Calculations with PBE in the unnamed code were carried out for 6 crystals of space group Pm-3n. The table gives the resulting band gaps. The mean atomic mass is obtained from the composition and does not depend on the calculations.

| crystal | mean atomic mass (u) | band gap (eV) |
|---|---|---|
| Cr | 52 | 0.0 |
| SnO3 | 42 | 0.0 |
| Ru | 101 | 0.0 |
| GaN | 42 | 1.5 |
| AlN | 20 | 2.6 |
| BN | 12 | 4.5 |

There is a general tendency for the band gap to be smaller in crystals with a higher mean atomic mass. Among the crystals in the table, 3 contain nitrogen. Their mean band gap is 2.9 eV, while that of the rest is 0.0 eV.